For 8 crystals of space group P3m1, we calculated the Fermi velocities with LDA, using GPAW 26.7.0 with local orbitals, and gathered the results in the table. Before these calculations, the structures had been relaxed with PBE+D3(BJ). Unlike the other properties, the mean atomic mass needs no calculation beyond simple arithmetic, since it comes straight from the formula.

| crystal | mean atomic mass (u) | mean Fermi velocity (×10⁵ m/s) |
|---|---|---|
| AuBiTe2 | 165 | 3.50 |
| TiSeS | 53 | 3.71 |
| HfSbCl | 112 | 4.00 |
| HfTeS | 113 | 4.02 |
| PtSeS | 102 | 4.20 |
| AuBiSe2 | 141 | 4.35 |
| HfTeSe | 128 | 4.40 |
| AuBiS2 | 118 | 5.25 |

Of all the crystals here, AuBiS2 has the highest Fermi velocity (5.25 ×10⁵ m/s) and AuBiTe2 the lowest (3.50 ×10⁵ m/s). In this table, mean atomic mass and Fermi velocity show no clear connection.